Values of mean nearest-neighbour distance, energy above the bulk and layer spacing in sheets that contain selenium

This entry gives the calculated mean nearest-neighbour distance, energy above the bulk and layer spacing for 8 sheets that contain selenium, obtained with r2SCAN+D3(BJ) in VASP.

| crystal | form | mean nearest-neighbour distance (Å) | energy above the bulk (J/m²) | layer spacing (Å) |
|---|---|---|---|---|
| SiSeS | 5 layers | 2.3668 | 0.35 | 6.010 |
| HfSe2 | 4 layers | 2.6631 | 0.36 | 6.210 |
| SnSe2 | 4 layers | 2.7123 | 0.31 | 6.237 |
| NbSe2 | 2 layers | 2.5972 | 0.48 | 6.320 |
| HgSnSe2 | 2 layers | 2.6767 | 0.38 | 7.961 |
| Ga2TeSe | 3 layers | 2.4967 | 0.27 | 8.287 |
| GaTlTeSe | 2 layers | 2.6575 | 0.36 | 8.427 |
| Sb4Te5Se | 2 layers | 2.9956 | 0.33 | 10.290 |

The table places NbSe2 at the top in energy above the bulk with 0.48 J/m² and Ga2TeSe at the bottom with 0.27 J/m². The table reveals no clear link between the energy above the bulk and the layer spacing. A mean energy above the bulk of 0.32 J/m² holds for the 3 crystals that contain tellurium, against 0.38 J/m² for the rest.